## Results for crystals that contain oxygen: minimum optical phonon frequency, mean nearest-neighbour distance and maximum zone-centre phonon frequency without LO shift

We calculated the minimum optical phonon frequency, mean nearest-neighbour distance and maximum zone-centre phonon frequency without LO shift of 13 crystals that contain oxygen with PET-OMat-S+D3(BJ), using UPET 0.3.1. The results are collected in the table. The mean atomic mass is given by the formula of each crystal and was not computed.

```
crystal	structure	mean atomic mass (u)	min. optical phonon at Γ (cm⁻¹)	mean nearest-neighbour distance (Å)	max. phonon at Γ, no LO shift (cm⁻¹)
Y2SO2	P-3m1	48.37	138	2.375	458
Ba6GeO8	Fm-3m	68.31	19	2.390	429
CuBiSeO	P4/nmm	91.87	57	2.412	431
YClO	P4/nmm	46.79	97	2.490	515
SnO	Pmn2_1	67.35	98	2.148	465
TiO2	I4_1/amd	26.62	115	1.939	620
LuCrO3	Pnma	54.99	76	2.031	672
TaMo2SbO11	R3m	44.71	-58	1.804	1003
Sr2VGaO6	Fm-3m	39.19	-60	2.072	805
MgMn2O8	P-3m1	23.83	-61	1.644	1013
Li8ZrO6	R-3	16.18	197	1.911	696
TaNbV2O10	Pm	38.27	-419	1.852	941
LaAlO3	R-3c	42.78	-45	2.022	753
```

As a rule, the mean nearest-neighbour distance is smaller where the maximum zone-centre phonon frequency without LO shift is higher, though the rule is not strict. The tendency does not hold for Sr2VGaO6 and TiO2. With 805 cm⁻¹ against 620 cm⁻¹, Sr2VGaO6 has the higher maximum zone-centre phonon frequency without LO shift, but with 2.072 Å against 1.939 Å, its mean nearest-neighbour distance is larger. Likewise, YClO does not follow the tendency when set beside Y2SO2. Although YClO has a higher maximum zone-centre phonon frequency without LO shift than Y2SO2 (515 cm⁻¹ and 458 cm⁻¹), its mean nearest-neighbour distance is larger, at 2.490 Å against 2.375 Å for Y2SO2. Of the crystals in the table, YClO has the largest mean nearest-neighbour distance (2.490 Å) and MgMn2O8 the smallest (1.644 Å). If the table shows a negative phonon frequency, that frequency is in fact imaginary. The structure is then not stable in this form.